# Computed outward shift of the neighbours and maximum shift of a host atom for point defects in crystals that contain germanium

Using the unnamed code with PBE, I obtained the outward shift of the neighbours and maximum shift of a host atom of 9 point defects in crystals that contain germanium, listed in the table below.

```
crystal   crystal structure                                              defect  mean outward shift of neighbours (Å)  max. shift of a host atom (Å)
SiGe5Sn2                R3m  Ge-on-Sn antisite (next to 4 Ge), cell of 32 atoms                                  -0.1                           0.13
TiSiGe                 C2/c                        Ti vacancy, cell of 35 atoms                                   0.0                           0.19
Si5GeN8                  Pm           N vacancy (site 7 of 8), cell of 41 atoms                                  -0.1                           0.16
SiGe5N8                  Pm   Si-on-Ge antisite (site 1 of 5), cell of 42 atoms                                  -0.1                           0.10
Si4GeSn3                 Cm                 Sn-on-Ge antisite, cell of 32 atoms                                   0.1                           0.14
Si3Ge4Sn              P-4m2          Si vacancy (site 2 of 2), cell of 31 atoms                                  -0.2                           0.27
Cu2GeSe3                 Cc          Se vacancy (site 3 of 3), cell of 35 atoms                                   0.3                           0.58
Si2GeSn                 R3m                 Sn-on-Ge antisite, cell of 52 atoms                                   0.1                           0.14
SiGe                   P2_1          Si vacancy (site 1 of 8), cell of 31 atoms                                  -0.2                           0.29
```

The smallest maximum shift of a host atom in this set is that of the Si-on-Ge antisite in SiGe5N8 (0.10 Å), and the largest is that of the Se vacancy in Cu2GeSe3 (0.58 Å). The maximum shift of a host atom and the outward shift of the neighbours do not appear to be related in any clear way here.